For this exercise we take 11 crystals of space group C2 that contain oxygen and tabulate their volume per atom and band gap, values that were calculated with PBE using the unnamed code.

| crystal | volume per atom (Å³) | band gap (eV) |
|---|---|---|
| HfSi2O6 | 16.2 | 5.03 |
| Ba2V3Tl5O12 | 22.6 | 2.91 |
| ZrSi3O8 | 18.3 | 5.19 |
| Hf2SiO6 | 20.9 | 4.61 |
| HfO2 | 11.4 | 4.67 |
| CdHg2O3 | 16.9 | 0.87 |
| Si2GeO6 | 13.6 | 4.56 |
| GaIn15O24 | 13.4 | 0.93 |
| TiSn2O6 | 12.6 | 2.18 |
| Zn2Cd3O5 | 13.4 | 0.00 |
| Hg2O | 22.5 | 0.00 |

The crystals Si2GeO6 and GaIn15O24 have nearly the same volume per atom, 13.6 Å³ and 13.4 Å³, yet their band gap differs clearly: 4.56 eV against 0.93 eV. In this set of crystals, knowing the volume per atom tells us little about the band gap. Averaging the band gap over the 4 crystals that contain silicon gives 4.85 eV, compared with 1.65 eV for the rest. We should expect the volumes from PBE to be slightly too large and the densities correspondingly slightly too low.